## Crystals that contain scandium: calculated density and volume per atom

What follows is a table of 9 crystals that contain scandium with their density and volume per atom, each value calculated with LDA in CP2K.

| crystal | density (g/cm³) | volume per atom (Å³) |
|---|---|---|
| ScGaN2 (P4/mmm) | 5.80 | 10.22 |
| ScTi2AgO6 (I-42m) | 5.53 | 10.34 |
| Sc3Ga2InN6 (C2) | 6.16 | 10.64 |
| ScAl6Ga4InN12 (P1) | 4.76 | 11.18 |
| Sc3NO3 (R-3m) | 3.90 | 11.96 |
| ScGaTe2H2 (Pmm2) | 5.92 | 17.39 |
| ScCd2 (cubic Laves) | 7.24 | 20.64 |
| ScInPI (P4mm) | 4.61 | 28.59 |
| ScSbTe3 (R3m) | 6.18 | 29.53 |

The density ranges from 3.90 g/cm³ for Sc3NO3 up to 7.24 g/cm³ for ScCd2. As far as this table goes, the volume per atom shows no clear dependence on the density. Density is the mean atomic mass divided by the volume per atom. With the mass in u and the volume in Å³, multiplying by 1.6605 gives the density in g/cm³. Although the density of Sc3Ga2InN6 (6.16 g/cm³) is close to that of ScSbTe3 (6.18 g/cm³), the two crystals are quite far apart in volume per atom, with 10.64 Å³ against 29.53 Å³.

Keep in mind that LDA tends to give slightly smaller volumes than measured, so the densities are slightly too high.